**A survey of lattice parameter a, band gap and density in crystals of space group P4/mmm that contain sulfur**

All entries in the table below, the lattice parameter a, band gap and density of 8 crystals of space group P4/mmm that contain sulfur, are results of calculations with PBEsol performed in Quantum ESPRESSO 7.5.

\begin{tabular}{lrrr}
\hline
crystal & a (Å) & band gap (eV) & density (g/cm³) \\
\hline
Ca2SO & 3.7327 & 2.2 & 2.9 \\
La2AlGaS6 & 4.6467 & 0.0 & 4.7 \\
Hg2TeS & 4.0891 & 0.0 & 9.7 \\
Mg2SO & 3.4033 & 3.1 & 2.9 \\
LiInS & 3.4941 & 0.0 & 4.0 \\
Sr2SO & 3.9785 & 2.1 & 4.2 \\
ZnPbSeS & 3.9443 & 0.0 & 7.1 \\
Ba2SO & 4.2497 & 1.5 & 4.9 \\
\hline
\end{tabular}

There is a general tendency for the band gap to be smaller where the density is higher. One exception is Ba2SO: its density of 4.9 g/cm³ is higher than that of LiInS (4.0 g/cm³), but its band gap, 1.5 eV, is larger than the 0.0 eV of LiInS. For the 4 crystals that contain oxygen, the band gap averages 2.2 eV. The other crystals in the table average 0.0 eV. Along Mg2SO 3.1 eV, Ca2SO 2.2 eV, Sr2SO 2.1 eV, Ba2SO 1.5 eV, in which one element descends its group of the periodic table, the band gap goes down with every step.